**Computed density and lattice parameter a for crystals with the Heusler structure that contain gold**

The table gives the density and lattice parameter a calculated for 13 crystals with the Heusler structure that contain gold. The calculations were performed with GPAW at the r2SCAN level. Unlike the other columns, the mean atomic mass is determined by the composition alone and was not calculated.

| crystal | mean atomic mass (u) | density (g/cm³) | a (Å) |
|---|---|---|---|
| CaInAu2 | 137.2 | 10.7 | 6.990 |
| ScAuPb2 | 164.1 | 11.4 | 7.267 |
| YInAu2 | 149.4 | 11.8 | 6.951 |
| ScGa2Au | 95.3 | 9.1 | 6.533 |
| LiGa2Au | 85.8 | 9.0 | 6.327 |
| MnAlAu2 | 119.0 | 12.2 | 6.383 |
| HfAu2Sn | 172.8 | 14.5 | 6.816 |
| CuAu2Sn | 144.0 | 13.4 | 6.585 |
| ScAlAu2 | 116.5 | 11.0 | 6.560 |
| MgAg2Au | 109.3 | 10.3 | 6.553 |
| Au2PdSn | 154.8 | 14.2 | 6.617 |
| Ca2AuN | 72.8 | 6.4 | 6.719 |
| ScAg2Au | 114.4 | 10.5 | 6.621 |

In most cases, the mean atomic mass is higher where the density is higher. Contrary to this tendency, CuAu2Sn has a higher density than ScAuPb2 (13.4 g/cm³ against 11.4 g/cm³), while its mean atomic mass is lower (144.0 u against 164.1 u).

For ScAuPb2, a higher mean atomic mass is found than for CuAu2Sn, yet its density is lower. The reason is the volume per atom, which amounts to 23.985 Å³ for ScAuPb2 and 17.844 Å³ for CuAu2Sn. Because the density is the ratio of mean atomic mass to volume per atom, the larger volume of ScAuPb2 accounts for the difference. The lowest density is obtained for Ca2AuN, with 6.4 g/cm³, and the highest for HfAu2Sn, with 14.5 g/cm³. A mean density of 14.0 g/cm³ is obtained for the 3 crystals that contain tin, and one of 10.2 g/cm³ for the remaining crystals.